We calculate the band gaps of 10 crystals that contain bromine with PBE, running FLEUR, and collect the results in this table. All structures use geometries that r2SCAN relaxed beforehand. The formula alone fixes the mean atomic mass, so this column is not a calculated result.

```
crystal,mean atomic mass (u),band gap (eV)
Zn2BiBr (R-3m),104.91,0.00
Zn2AsBr (R-3m),71.40,0.00
K2PbPBr (Cmmm),79.25,0.00
K2PtBr6 (Fm-3m),83.63,1.08
CsPbI2Br (P4/mmm),134.76,1.42
ScBr3 (ReO3 type),71.17,1.91
Pb4IBr7 (Cm),126.25,2.48
KBr (CsCl type),59.50,4.03
RbBr (CsCl type),82.69,4.08
CsBaBr3 (Pnma),101.99,4.42
```

In these data, the band gap does not follow the mean atomic mass in any clear way. Zn2AsBr and ScBr3 have nearly the same mean atomic mass (71.40 u and 71.17 u) but clearly different band gaps (0.00 eV and 1.91 eV).